Here are the calculated density, mean nearest-neighbour distance and minimum direct gap for 11 crystals of space group I4_1/a, obtained with r2SCAN in VASP. The mean atomic masses are taken from the formulas and were not calculated.

```json
[
  {"crystal": "ZrHfO4", "mean atomic mass (u)": 56, "density (g/cm³)": 8.30, "mean nearest-neighbour distance (Å)": 2.052, "minimum direct gap (eV)": 4.90},
  {"crystal": "GeSnO4", "mean atomic mass (u)": 43, "density (g/cm³)": 6.80, "mean nearest-neighbour distance (Å)": 1.831, "minimum direct gap (eV)": 2.01},
  {"crystal": "ZnCu2O4", "mean atomic mass (u)": 37, "density (g/cm³)": 6.27, "mean nearest-neighbour distance (Å)": 1.872, "minimum direct gap (eV)": 0.86},
  {"crystal": "YAsO4", "mean atomic mass (u)": 38, "density (g/cm³)": 5.39, "mean nearest-neighbour distance (Å)": 1.811, "minimum direct gap (eV)": 4.76},
  {"crystal": "CaWSe4", "mean atomic mass (u)": 90, "density (g/cm³)": 5.29, "mean nearest-neighbour distance (Å)": 2.450, "minimum direct gap (eV)": 0.74},
  {"crystal": "ZrSiO4", "mean atomic mass (u)": 31, "density (g/cm³)": 5.14, "mean nearest-neighbour distance (Å)": 1.734, "minimum direct gap (eV)": 4.82},
  {"crystal": "CaCu2O4", "mean atomic mass (u)": 33, "density (g/cm³)": 4.98, "mean nearest-neighbour distance (Å)": 1.919, "minimum direct gap (eV)": 0.94},
  {"crystal": "LiIO4", "mean atomic mass (u)": 33, "density (g/cm³)": 4.48, "mean nearest-neighbour distance (Å)": 1.837, "minimum direct gap (eV)": 2.50},
  {"crystal": "NaIO4", "mean atomic mass (u)": 36, "density (g/cm³)": 4.30, "mean nearest-neighbour distance (Å)": 1.899, "minimum direct gap (eV)": 2.69},
  {"crystal": "CaWS4", "mean atomic mass (u)": 59, "density (g/cm³)": 3.99, "mean nearest-neighbour distance (Å)": 2.326, "minimum direct gap (eV)": 1.21},
  {"crystal": "KIO4", "mean atomic mass (u)": 38, "density (g/cm³)": 3.73, "mean nearest-neighbour distance (Å)": 1.942, "minimum direct gap (eV)": 3.15}
]
```

In most cases, the crystal with the larger mean nearest-neighbour distance also has the higher mean atomic mass. An exception is CaCu2O4: its mean nearest-neighbour distance is larger than that of GeSnO4 (1.919 Å against 1.831 Å), yet its mean atomic mass is lower (33 u against 43 u). The mean nearest-neighbour distance is largest for CaWSe4 (2.450 Å) and smallest for ZrSiO4 (1.734 Å).